**Films with (110) faces: minimum direct gap, surface energy, ionisation energy and electron affinity**

Calculations with r2SCAN in VASP gave the minimum direct gap, surface energy, ionisation energy and electron affinity of the 18 films with (110) faces in this table.

<table>
<tr><th>crystal</th><th>crystal structure</th><th>film</th><th>minimum direct gap (eV)</th><th>surface energy (J/m²)</th><th>ionisation energy (eV)</th><th>electron affinity (eV)</th></tr>
<tr><td>Li2Se(110)</td><td>antifluorite</td><td>8.5 Å</td><td>3.770</td><td>0.502</td><td>5.5</td><td>1.72</td></tr>
<tr><td>ZnSe(110)</td><td>zinc blende</td><td>6.0 Å</td><td>2.453</td><td>0.457</td><td>5.9</td><td>3.49</td></tr>
<tr><td>SnSiO4(110)</td><td>C222_1</td><td>5.1 Å</td><td>3.624</td><td>0.468</td><td>8.6</td><td>5.23</td></tr>
<tr><td>CdSe(110)</td><td>zinc blende</td><td>10.8 Å</td><td>1.640</td><td>0.366</td><td>5.9</td><td>4.31</td></tr>
<tr><td>MgSe(110)</td><td>zinc blende</td><td>10.5 Å</td><td>3.420</td><td>0.546</td><td>6.4</td><td>3.07</td></tr>
<tr><td>AlSb(110)</td><td>zinc blende</td><td>13.2 Å</td><td>1.551</td><td>0.654</td><td>5.1</td><td>4.13</td></tr>
<tr><td>KCl(110)</td><td>CsCl type</td><td>13.2 Å</td><td>5.110</td><td>0.238</td><td>5.8</td><td>0.73</td></tr>
<tr><td>Rb2SiF6(110)</td><td>Fm-3m</td><td>8.9 Å</td><td>7.635</td><td>0.217</td><td>8.5</td><td>0.89</td></tr>
<tr><td>Li2SiO3(110)</td><td>Cmc2_1</td><td>4.7 Å</td><td>4.511</td><td>1.096</td><td>5.9</td><td>1.39</td></tr>
<tr><td>PbSe(110)</td><td>rock salt</td><td>13.2 Å</td><td>1.214</td><td>0.341</td><td>4.8</td><td>3.57</td></tr>
<tr><td>ZnSiP2(110)</td><td>I-42d</td><td>3.8 Å</td><td>1.744</td><td>0.786</td><td>6.1</td><td>4.32</td></tr>
<tr><td>AlN(110)</td><td>zinc blende</td><td>9.3 Å</td><td>3.464</td><td>2.544</td><td>5.8</td><td>2.69</td></tr>
<tr><td>Li2ClF(110)</td><td>P4/mmm</td><td>16.5 Å</td><td>7.178</td><td>-0.234</td><td>7.8</td><td>0.72</td></tr>
<tr><td>MgScGa(110)</td><td>half-Heusler</td><td>9.0 Å</td><td>0.305</td><td>1.148</td><td>4.0</td><td>3.72</td></tr>
<tr><td>YAsO4(110)</td><td>I4_1/amd</td><td>5.0 Å</td><td>4.277</td><td>0.978</td><td>7.9</td><td>3.64</td></tr>
<tr><td>HgS(110)</td><td>zinc blende</td><td>10.4 Å</td><td>0.759</td><td>0.244</td><td>5.8</td><td>4.99</td></tr>
<tr><td>Rb2Se(110)</td><td>antifluorite</td><td>5.7 Å</td><td>2.101</td><td>0.221</td><td>3.2</td><td>1.19</td></tr>
<tr><td>GaSb(110)</td><td>zinc blende</td><td>4.4 Å</td><td>1.538</td><td>0.460</td><td>5.0</td><td>3.87</td></tr>
</table>

Of these, SnSiO4(110) has the largest electron affinity (5.23 eV) and Li2ClF(110) the smallest electron affinity (0.72 eV). Where the electron affinity is larger, the minimum direct gap tends to be smaller. An exception: SnSiO4(110) has a larger electron affinity than PbSe(110) (5.23 eV against 3.57 eV), and still its minimum direct gap of 3.624 eV is larger than that of PbSe(110), 1.214 eV. PbSe(110) and YAsO4(110) have nearly the same electron affinity (3.57 eV and 3.64 eV), but their minimum direct gap differs clearly: 1.214 eV against 4.277 eV.